None of the numbers below were measured. The volume per atom and net spin moment per atom of these 8 crystals that contain phosphorus were calculated with PBE+U in VASP. The mean atomic mass is not a calculated result. It follows directly from each crystal's formula.

```
crystal	structure	volume per atom (Å³)	mean atomic mass (u)	net moment per atom (μB)
LiMnP2O7	P2_1	12.3	21	0.364
GdPt4P6	C2/c	17.4	102	0.667
EuCu4P2	P4_2/mnm	15.1	67	0.991
K2Co2P2O9	P-1	16.8	27	0.000
MnCuP2O7	P2_1	13.1	27	0.364
FeCo3P4O16	Pm	11.7	26	0.042
SrV2P4O14	P-1	13.0	26	0.190
NaCrPO4	R-3	13.6	24	0.571
```

Of all the crystals here, GdPt4P6 has the largest volume per atom (17.4 Å³) and FeCo3P4O16 the smallest (11.7 Å³). Look down the table and a trend appears: crystals whose volume per atom is larger usually have a mean atomic mass that is higher. Not every crystal fits. NaCrPO4 has a volume per atom of 13.6 Å³ and FeCo3P4O16 one of 11.7 Å³, so the volume per atom of NaCrPO4 is larger. Yet the mean atomic mass of NaCrPO4 is lower: 24 u against 26 u.